## Crystals of space group Pm: Debye temperature, minimum optical phonon frequency, maximum zone-centre phonon frequency without LO shift and Young's modulus

The table below lists Debye temperature, minimum optical phonon frequency, maximum zone-centre phonon frequency without LO shift and Young's modulus for 12 crystals of space group Pm. All values are calculated, using MACE-MPA-0 in MACE 0.3.16.

| crystal | elastic Debye temperature (K) | min. optical phonon at Γ (cm⁻¹) | max. phonon at Γ, no LO shift (cm⁻¹) | Young's modulus (GPa) |
|---|---|---|---|---|
| Ni3Au3Sn2 | 171.31 | 27 | 195.14 | 60.0 |
| Mg4CdHgAs4 | 185.08 | 29 | 234.62 | 35.0 |
| TiSbTe2Se2 | 126.25 | 46 | 235.68 | 19.0 |
| Fe3NiCuPt | 349.58 | 77 | 241.70 | 168.3 |
| NiPd2RuSi4 | 432.92 | 99 | 350.97 | 185.5 |
| Zr3HfSi3Ge | 468.26 | 102 | 351.63 | 239.5 |
| NaLiMn2S4 | 192.37 | 35 | 436.98 | 18.1 |
| TiTaWN3 | 506.43 | 104 | 503.15 | 354.7 |
| Y3Sc4InN8 | 680.61 | 99 | 613.28 | 308.2 |
| MgSc2In2CdO8 | 390.05 | 62 | 647.64 | 106.0 |
| HfTi2TaO8 | 495.72 | 62 | 709.54 | 205.9 |
| TiFe3B4 | 758.58 | 142 | 727.20 | 345.2 |

For Debye temperature, TiFe3B4 is at the top with 758.58 K. TiSbTe2Se2 is at the bottom with 126.25 K. If you sort by Debye temperature, the Young's modulus mostly rises along with it. A higher Debye temperature tends to mean a higher Young's modulus. NaLiMn2S4 and Ni3Au3Sn2 go against this. NaLiMn2S4 has the higher Debye temperature of the two (192.37 K against 171.31 K), but its Young's modulus is lower: 18.1 GPa against 60.0 GPa.

Keep in mind that some of these crystals exist only on paper. The calculations do not tell us whether all of them can be made.